This table lists maximum zone-centre phonon frequency without LO shift, formation energy, mean nearest-neighbour distance and minimum optical phonon frequency for 15 crystals that contain aluminium. All values were calculated with PET-MAD-S 1.6 in UPET.

\begin{tabular}{lrrrr}
\hline
crystal & max. phonon at Γ, no LO shift (cm⁻¹) & formation energy (eV/atom) & mean nearest-neighbour distance (Å) & min. optical phonon at Γ (cm⁻¹) \\
\hline
AlB6Sb3N4 (Cm) & 1216.9 & -0.34 & 1.825 & -77.75 \\
AlBSbN (P3m1) & 1152.4 & -0.09 & 1.987 & -79.72 \\
YAl4BN6 (P3m1) & 1137.0 & -1.27 & 1.839 & -68.88 \\
Al3B2AsN6 (P3m1) & 1064.3 & -0.75 & 1.730 & 31.23 \\
Sc3AlN4 (P4/mmm) & 756.6 & -1.95 & 2.112 & -79.77 \\
Al2InN3 (Immm) & 683.4 & -0.81 & 2.039 & -132.41 \\
Na2AlTlCl6 (P4/mmm) & 585.9 & -1.40 & 2.649 & -304.83 \\
Zr4AlN3 (P6\_3/mmc) & 508.3 & -1.60 & 2.368 & 49.60 \\
AlSbP2 (R3m) & 503.4 & -0.15 & 2.425 & 65.27 \\
Al8GaInP10 (Cm) & 463.5 & -0.67 & 2.374 & 64.88 \\
AlGaIn2S4 (I-42m) & 459.7 & -0.81 & 2.466 & -54.66 \\
AlGa2SbP2 (P3m1) & 426.7 & -0.43 & 2.408 & 56.43 \\
Al6GaSbAs6 (Cm) & 377.9 & -0.52 & 2.473 & 60.37 \\
LiZnAl (P4mm) & 362.2 & -0.01 & 2.727 & 135.17 \\
AlTlBi2 (P4/mmm) & 178.4 & 0.17 & 3.224 & 23.65 \\
\hline
\end{tabular}

The mean nearest-neighbour distance ranges from 1.730 Å for Al3B2AsN6 to 3.224 Å for AlTlBi2. Crystals with a higher maximum zone-centre phonon frequency without LO shift mostly have a smaller mean nearest-neighbour distance. Compare Na2AlTlCl6 with AlGa2SbP2. The maximum zone-centre phonon frequency without LO shift of Na2AlTlCl6, 585.9 cm⁻¹, is higher than the 426.7 cm⁻¹ of AlGa2SbP2. The mean nearest-neighbour distance of Na2AlTlCl6, 2.649 Å, is larger than the 2.408 Å of AlGa2SbP2. This goes against the tendency.

Phonon frequencies below zero in this table are imaginary frequencies written as negative numbers. Such a frequency shows that the structure is not stable as given.